The table lists 12 crystals that contain phosphorus. For each one it gives the shear modulus and elastic constant C44. All values were calculated with r2SCAN in GPAW.

```
crystal,shear modulus (GPa),C44 (GPa)
CdGeP2 (I-42d),39,53
In3SbP2 (P3m1),29,25
In2AsP (P3m1),31,26
NbP2 (I4/mmm),107,65
NaSnP (P6_3mc),22,14
KSnP (P6_3mc),21,18
Al4SbP3 (P-43m),45,58
GaP (zinc blende),56,71
InP (wurtzite),34,28
Ga3InAsP3 (P3m1),46,38
CdSnP2 (I-42d),32,44
Na3PSe4 (I-43m),6,4
```

As a rule, a higher shear modulus comes with a higher elastic constant C44. There may be exceptions. Take Ga3InAsP3 and CdGeP2. The shear modulus of Ga3InAsP3 is higher (46 GPa vs. 39 GPa), but its elastic constant C44 is lower (38 GPa vs. 53 GPa). This goes against the trend. The shear modulus is highest for NbP2 (107 GPa) and lowest for Na3PSe4 (6 GPa).